# Calculated transverse speed of sound, band gap, longitudinal speed of sound and Poisson's ratio of crystals of space group R-3

Here 6 crystals of space group R-3 are set side by side by their transverse speed of sound, band gap, longitudinal speed of sound and Poisson's ratio. Every value was computed with r2SCAN using VASP.

```
crystal   transverse speed of sound (km/s)  band gap (eV)  longitudinal speed of sound (km/s)  Poisson's ratio
Te                                     1.3           0.83                               2.119             0.17
SnPbO3                                 1.8           3.58                               3.039             0.24
PdPt3Te8                               1.8           0.00                               3.730             0.35
PdPt3Se8                               1.8           0.00                               4.047             0.38
BaSnO3                                 2.5           3.46                               5.035             0.33
C                                     11.9           3.69                              17.153             0.04
```

As a rule, crystals with a higher Poisson's ratio here have a smaller band gap, though the pattern is not without exceptions. The trend does not always hold. SnPbO3 has a higher Poisson's ratio than Te (0.24 against 0.17), yet its band gap is larger: 3.58 eV compared with 0.83 eV.